This entry records calculated band gap and ionisation energy for 15 films that contain gallium. All values were obtained with PBE as implemented in Quantum ESPRESSO.

| crystal | crystal structure | film | band gap (eV) | ionisation energy (eV) |
|---|---|---|---|---|
| MgScGaO4(11-20) | R3m | 6.7 Å | 3.1 | 5.9 |
| AlGaO3(100) | C2/m | 11.8 Å | 3.0 | 6.8 |
| AgGaS2(110) | I-42d | 6.1 Å | 1.9 | 6.0 |
| Al2Ga3As4P(11-20) | R3m | 4.0 Å | 1.8 | 5.5 |
| Ga2In3As5(010) | Cm | 4.2 Å | 1.5 | 5.1 |
| Ga2O3(001) | C2/m | 5.7 Å | 1.3 | 6.8 |
| Al3Ga2As2P3(11-20) | R3m | 7.9 Å | 1.2 | 5.4 |
| AlGaSbP(11-20) | – | 8 Å, Sb at the surface | 1.2 | 5.1 |
| Ga5Sb4As(100) | Imm2 | 8.7 Å | 0.6 | 4.6 |
| GaAs(110) | zinc blende | 18.3 Å | 0.6 | 4.9 |
| GaIn2P3(100) | I-4m2 | 6.1 Å | 0.5 | 5.2 |
| GaInBiI(10-10) | P6_3mc | 4.4 Å | 0.5 | 5.0 |
| ScAlGaN3(001) | – | 13 Å, Ga at the surface | 0.4 | 4.8 |
| YSc3Ga2In3N9(010) | – | 7 Å, Ga at the surface | 0.4 | 4.7 |
| Ga2SbP(110) | – | 9 Å, P at the surface | 0.3 | 4.9 |

Of the crystals in the table, MgScGaO4(11-20) has the largest band gap (3.1 eV) and Ga2SbP(110) the smallest (0.3 eV). Crystals with a higher ionisation energy tend to have a larger band gap as well.

Ga2SbP(110) and Ga5Sb4As(100) run against this tendency. Ga2SbP(110) has the higher ionisation energy of the two (4.9 eV against 4.6 eV), yet its band gap is smaller (0.3 eV against 0.6 eV). Likewise, Ga2O3(001) does not follow the tendency when set beside MgScGaO4(11-20). Its ionisation energy is higher (6.8 eV against 5.9 eV for MgScGaO4(11-20)), and yet its band gap (1.3 eV) is smaller than that of MgScGaO4(11-20) (3.1 eV). The mean band gap is 2.5 eV among the 3 crystals that contain oxygen and 0.9 eV among those that do not.